Here are 7 crystals of space group P-6m2. For each I give the formation energy and volume per atom as I calculated them at the rev-vdW-DF2 level with VASP 6.6.1.

| crystal | formation energy (eV/atom) | volume per atom (Å³) |
|---|---|---|
| NbWSe4 | -0.7004 | 21.24 |
| V2WMoSe8 | -0.6671 | 20.30 |
| NbAlTe2Se2 | -0.4147 | 23.91 |
| CdHgS2 | -0.2227 | 28.34 |
| In2SbI | -0.1272 | 38.95 |
| HgSnSe2 | -0.0853 | 33.39 |
| Sn2Te3Se | -0.0760 | 29.84 |

The volume per atom ranges from 20.30 Å³ for V2WMoSe8 up to 38.95 Å³ for In2SbI. Where the volume per atom is larger, the formation energy is mostly higher as well. I'd point out In2SbI and Sn2Te3Se as a counterexample. In2SbI has a volume per atom of 38.95 Å³ and Sn2Te3Se one of 29.84 Å³, while their formation energies are -0.1272 eV/atom and -0.0760 eV/atom, so the formation energy of In2SbI is lower.